### Crystals that contain silver: effective hole mass, effective electron mass and band gap

For 6 crystals that contain silver, the effective hole mass, effective electron mass and band gap were calculated with PBE+D3, using CP2K 2026.2, and the results are collected in the following table. The crystal structures had been relaxed with PBEsol before these calculations.

```
crystal     structure  hole mass (mₑ)  electron mass (mₑ)  band gap (eV)
CsAgPb2Br6     P4/mmm             0.3                0.53          0.741
Na2LuAgI6       Fm-3m             0.5                0.38          2.032
K2LuAgI6        Fm-3m             0.5                0.22          2.172
NaLiAg6I8       F-43m             0.6                0.22          1.859
Rb2LuAgI6       Fm-3m             0.5                0.22          2.175
Cs2LuAgI6       Fm-3m             0.5                0.21          2.176
```

Cs2LuAgI6 shows the largest band gap in the table (2.176 eV), while the smallest belongs to CsAgPb2Br6 (0.741 eV). In general, a larger effective electron mass goes together with a smaller band gap. Compare Na2LuAgI6 with NaLiAg6I8. The effective electron mass is larger for Na2LuAgI6 (0.38 mₑ, against 0.22 mₑ), while the band gap of Na2LuAgI6 is larger (2.032 eV, against 1.859 eV). The band gap increases at every step of the series Na2LuAgI6 2.032 eV, K2LuAgI6 2.172 eV, Rb2LuAgI6 2.175 eV, Cs2LuAgI6 2.176 eV, in which one element is replaced by the next one down its group.